I calculated the band gap and density of 13 crystals that contain oxygen with PBE. The program used was VASP 6.6.1. The results are collected in the table.

| crystal | structure | band gap (eV) | density (g/cm³) |
|---|---|---|---|
| CoBiO3 | P4mm | 0.00 | 8.86 |
| FeRuBi2O6 | R3 | 0.00 | 8.68 |
| Sr2HfTaO6 | C2/m | 0.00 | 7.67 |
| Ba2SnPbO6 | C2/m | 0.34 | 7.40 |
| InAgTeO | P3m1 | 0.00 | 6.51 |
| ZrCdO3 | R32 | 2.39 | 6.08 |
| Sr2TiRuO6 | P4/mcc | 0.00 | 5.70 |
| LaYAl2O6 | Pm | 2.24 | 4.96 |
| ZrSi2GeO8 | I-4m2 | 1.26 | 4.58 |
| Na2La2SeO3 | Imm2 | 2.40 | 4.24 |
| SO3 | R-3c | 1.50 | 4.10 |
| SnS2O6 | Pa-3 | 1.95 | 3.47 |
| RbCa4AsO3 | P-6m2 | 1.33 | 2.72 |

When the density is higher, the band gap is usually smaller. One exception can be seen when ZrCdO3 is compared with RbCa4AsO3. ZrCdO3 has the higher density, 6.08 g/cm³ against 2.72 g/cm³. But its band gap is larger, 2.39 eV against 1.33 eV. Among these crystals, the density is highest for CoBiO3, with 8.86 g/cm³. It is lowest for RbCa4AsO3, with 2.72 g/cm³. The calculated volumes come from PBE. They are usually slightly larger than measured. The densities are therefore slightly low. These results do not prove that the crystals can be made. Some of the crystals exist only on paper.